The table lists the density and formation energy of 7 crystals of two elements, calculated with PET-OMAD-S+D3(BJ) in UPET.

```
crystal,density (g/cm³),formation energy (eV/atom)
Si3N4 (I-43d),3.5,-1.272
CdS (wurtzite),5.0,-0.665
SiC (zinc blende),3.3,-0.315
GaAs (Pa-3),6.0,-0.174
GaN (NiAs type),7.4,-0.154
CdSb (Pbca),7.2,0.040
BeS (P4_2/mnm),2.4,-1.119
```

The highest density was found for GaN, at 7.4 g/cm³. The lowest density belonged to BeS, at 2.4 g/cm³. As a tendency, the formation energy was higher for crystals with a higher density. One exception was Si3N4: its density was higher than that of SiC (3.5 g/cm³ against 3.3 g/cm³), yet its formation energy was lower (-1.272 eV/atom against -0.315 eV/atom).